## Films that contain gold and their calculated surface energy and mean nearest-neighbour distance

The table below gives the surface energy and mean nearest-neighbour distance of 11 films that contain gold, as calculated with EAM in LAMMPS.

| crystal | crystal structure | film | surface energy (J/m²) | mean nearest-neighbour distance (Å) |
|---|---|---|---|---|
| Co3Au(111) | Cu3Au type | 6.3 Å | 1.592 | 2.5594 |
| Cu9Au2Pt(0001) | P-3m1 | 12.8 Å | 1.327 | 2.5819 |
| Ta8Au(001) | I4/mmm | 3.4 Å | 2.257 | 2.6914 |
| AuPt(110) | P4/mmm | 6.0 Å | 1.438 | 2.7085 |
| AuPd(11-20) | R-3m | 10.1 Å | 1.431 | 2.7121 |
| AuPd2(001) | Cmcm | 5.9 Å | 1.406 | 2.7250 |
| Ag3Au(11-20) | R-3m | 5.7 Å | 1.091 | 2.7612 |
| AgAu(101) | P4/mmm | 14.4 Å | 0.950 | 2.7870 |
| Ag5Au4(110) | I4/mmm | 6.1 Å | 1.213 | 2.7933 |
| Ag2Au(10-11) | CdI2 type | 9.6 Å | 0.915 | 2.8090 |
| Ag8Au(110) | I4/mmm | 18.2 Å | 0.912 | 2.8526 |

The surface energy ranges from 0.912 J/m² for Ag8Au(110) to 2.257 J/m² for Ta8Au(001). Taken as a whole, the table shows a smaller mean nearest-neighbour distance for crystals whose surface energy is higher. Compare AuPt(110) and Cu9Au2Pt(0001): the surface energy is higher for AuPt(110) (1.438 J/m² against 1.327 J/m²), whereas the mean nearest-neighbour distance of AuPt(110) is larger (2.7085 Å against 2.5819 Å). This does not follow the tendency. A mean surface energy of 1.016 J/m² is found for the 5 crystals that contain silver, and one of 1.575 J/m² for all other crystals in the table.